A table of films with (10-10) faces with surface energy, minimum direct gap, ionisation energy and electron affinity

The table below has 17 films with (10-10) faces in it. The columns are surface energy, minimum direct gap, ionisation energy and electron affinity. None of it is measured. It all comes from PBE runs in Quantum ESPRESSO 7.5.

| crystal | crystal structure | film | surface energy (J/m²) | minimum direct gap (eV) | ionisation energy (eV) | electron affinity (eV) |
|---|---|---|---|---|---|---|
| AlGa2In3N6(10-10) | P31m | 10.1 Å | 1.1 | 0.9 | 5.39 | 4.5 |
| AlInSe3(10-10) | R32 | 5.9 Å | 0.1 | 1.2 | 5.60 | 4.4 |
| InAs(10-10) | wurtzite | 11.3 Å | 0.4 | 0.5 | 4.87 | 4.3 |
| CdS(10-10) | wurtzite | 7.3 Å | 0.3 | 1.6 | 5.94 | 4.3 |
| CdSn2Te3(10-10) | P-3m1 | 15.5 Å | 0.2 | 0.5 | 4.59 | 4.2 |
| HgTe(10-10) | P3_121 | 9.6 Å | 0.3 | 0.7 | 4.78 | 4.2 |
| ZnSe(10-10) | wurtzite | 10.5 Å | 0.3 | 1.6 | 5.68 | 4.0 |
| Al3Ga3Sb3As2P(10-10) | P31m | 18.8 Å | 0.4 | 0.8 | 4.52 | 4.0 |
| Al3In3Sb2AsP3(10-10) | P31m | 12.6 Å | 0.2 | 0.9 | 4.65 | 4.0 |
| ZnS(10-10) | P6_3mc | 10.0 Å | 0.5 | 1.9 | 5.84 | 3.9 |
| AlP(10-10) | wurtzite | 6.7 Å | 0.8 | 2.1 | 5.76 | 3.9 |
| VGaC2(10-10) | P6_3mc | 8.6 Å | 1.6 | 0.2 | 3.84 | 3.6 |
| MgZrN2(10-10) | R-3m | 3.7 Å | 2.0 | 0.7 | 3.77 | 3.3 |
| Sc2AlN3(10-10) | P-3m1 | 5.4 Å | 2.4 | 1.9 | 4.97 | 3.1 |
| AlN(10-10) | P6_3/mmc | 8.6 Å | 1.8 | 1.8 | 4.77 | 3.0 |
| BN(10-10) | wurtzite | 15.5 Å | 1.9 | 4.7 | 6.44 | 2.6 |
| Ba3BiN(10-10) | P6_3/mmc | 20.2 Å | 0.4 | 0.5 | 3.09 | 2.6 |

Put the ionisation energy next to the minimum direct gap. Mostly, when one goes up, so does the other. The trend isn't perfect. Compare AlGa2In3N6(10-10) with AlN(10-10). Ionisation energy: 5.39 eV and 4.77 eV. Minimum direct gap: 0.9 eV and 1.8 eV. So AlGa2In3N6(10-10) has the higher ionisation energy, but its minimum direct gap is smaller. The minimum direct gap runs from 0.2 eV for VGaC2(10-10) up to 4.7 eV for BN(10-10).